Here are substitution energy, distance to the site's neighbours and change in volume per atom for 7 point defects in crystals that contain aluminium. All values come from r2SCAN calculations run in the unnamed code.

```
crystal      crystal structure                      defect  substitution energy (eV)  mean distance to neighbours (Å)  change in volume (%)
AlGaIn2O6                P-6m2  Sn-doped, cell of 30 atoms                       1.6                           2.1074                   1.2
TiAl10Mo                   R-3  Ge-doped, cell of 48 atoms                       0.4                           2.8129                   0.0
Al                         fcc  Fe-doped, cell of 36 atoms                      -0.1                           2.7492                  -1.2
Al4Ga2Sb5As               P3m1  Si-doped, cell of 48 atoms                       1.7                           2.6350                   0.2
NbAlO4                    Pbcn  Zn-doped, cell of 48 atoms                       6.4                           2.0251                   1.2
AlIn5As6                    Cm  Ge-doped, cell of 24 atoms                       1.5                           2.5844                   0.2
Al2Ni12BiSb               Fmm2  Ga-doped, cell of 32 atoms                       0.5                           2.5569                   0.1
```

There is a general tendency for a higher substitution energy to come with a larger change in volume per atom. Compare Si-doped Al4Ga2Sb5As with Sn-doped AlGaIn2O6: substitution energy is 1.7 eV and 1.6 eV, change in volume per atom is 0.2 % and 1.2 %. So Si-doped Al4Ga2Sb5As has the higher substitution energy but the smaller change in volume per atom. The substitution energy of Zn-doped NbAlO4 is highest in the table at 6.4 eV, while that of Fe-doped Al is lowest at -0.1 eV.

The defects are neutral, and their energies are for atoms exchanged with the pure elements.